**Results for films that contain arsenic: surface energy and mean nearest-neighbour distance**

Calculations with SevenNet-l3i5 in SevenNet 0.13.0 gave the surface energy and mean nearest-neighbour distance of the 9 films that contain arsenic shown below.

| crystal | crystal structure | film | surface energy (J/m²) | mean nearest-neighbour distance (Å) |
|---|---|---|---|---|
| AlIn2As3(100) | I-4m2 | 10.5 Å | 0.5 | 2.5742 |
| ZrCuSiAs(100) | P4/nmm | 5.5 Å | 1.5 | 2.5424 |
| MoAs(100) | Pnma | 9.1 Å | 1.8 | 2.5135 |
| Ga2SbAs(11-20) | R3m | 6.4 Å | 0.5 | 2.5076 |
| CaCoAgAs2(100) | I-4m2 | 6.2 Å | 0.5 | 2.4985 |
| GaAlAs2(100) | Pmn2_1 | 6.0 Å | 0.6 | 2.4603 |
| Al4GaAs5(11-20) | R3m | 6.1 Å | 0.7 | 2.4579 |
| CaMnFeAs2(100) | I-4m2 | 5.7 Å | 1.0 | 2.4188 |
| Al2AsP(11-20) | R3m | 7.9 Å | 0.8 | 2.3769 |

The largest mean nearest-neighbour distance in the table belongs to AlIn2As3(100) (2.5742 Å), the smallest to Al2AsP(11-20) (2.3769 Å). No clear relation between surface energy and mean nearest-neighbour distance is apparent in this table.